# Density, mean nearest-neighbour distance and band gap of crystals of space group Imm2

The table lists the density, mean nearest-neighbour distance and band gap of 10 crystals of space group Imm2. All values were calculated with r2SCAN in VASP.

```
crystal       density (g/cm³)  mean nearest-neighbour distance (Å)  band gap (eV)
CsRbAl2As2O7            3.726                                1.959          4.114
In2B3P5                 4.242                                2.110          0.314
ZrHf2W2N5              13.311                                2.193          0.000
Zr2HfTiNbN5             8.462                                2.203          0.000
GaB2Sb2As               5.788                                2.215          0.575
AlGaTeS2                3.709                                2.344          2.354
SiGe5                   4.857                                2.419          0.635
TiTaVSi3                6.315                                2.485          0.000
GaIn2As2P               5.198                                2.522          0.459
Ag3Sn                   9.672                                2.921          0.000
```

A higher density tended to go with a smaller band gap in this table. Not every pair followed it. GaB2Sb2As had a higher density than In2B3P5 (5.788 g/cm³ against 4.242 g/cm³), but a band gap of 0.575 eV, which was larger than the 0.314 eV of In2B3P5. A close match in density (3.726 g/cm³ for CsRbAl2As2O7, 3.709 g/cm³ for AlGaTeS2) did not carry over to the band gap, which was 4.114 eV and 2.354 eV respectively.